# Calculated maximum zone-centre phonon frequency without LO shift, minimum optical phonon frequency and volume per atom of crystals of space group P3m1

For 10 crystals of space group P3m1, the maximum zone-centre phonon frequency without LO shift, minimum optical phonon frequency and volume per atom were computed with LDA, using GPAW. The results are given in the table.

| crystal | max. phonon at Γ, no LO shift (cm⁻¹) | min. optical phonon at Γ (cm⁻¹) | volume per atom (Å³) |
|---|---|---|---|
| LiInTe2 | 380.4 | 24.04 | 30.66 |
| Ge3Pb | 253.3 | 32.04 | 26.08 |
| GaAlSb2 | 316.7 | 42.36 | 27.97 |
| CuSbPCl | 323.0 | 45.25 | 19.75 |
| Be2AsI | 617.9 | 52.25 | 20.69 |
| LiInS2 | 441.9 | 55.24 | 21.56 |
| Si3Ge | 495.2 | 81.57 | 20.30 |
| Co2NiGe2 | 362.5 | 98.65 | 12.17 |
| ScInN2 | 574.5 | 124.38 | 14.24 |
| Al2PN | 659.1 | 147.37 | 14.65 |

Looking at the volume per atom column, the largest value is 30.66 Å³ for LiInTe2 and the smallest is 12.17 Å³ for Co2NiGe2. The volume per atom and the minimum optical phonon frequency tend to move in opposite directions here: a larger volume per atom usually comes with a lower minimum optical phonon frequency. The trend does not hold for LiInS2 and CuSbPCl. The volume per atom is 21.56 Å³ for LiInS2 and 19.75 Å³ for CuSbPCl, while the minimum optical phonon frequency is 55.24 cm⁻¹ and 45.25 cm⁻¹ respectively, so the minimum optical phonon frequency of LiInS2 is higher.

With LDA, calculated volumes are usually a little smaller than measured, and the densities correspondingly a little too high.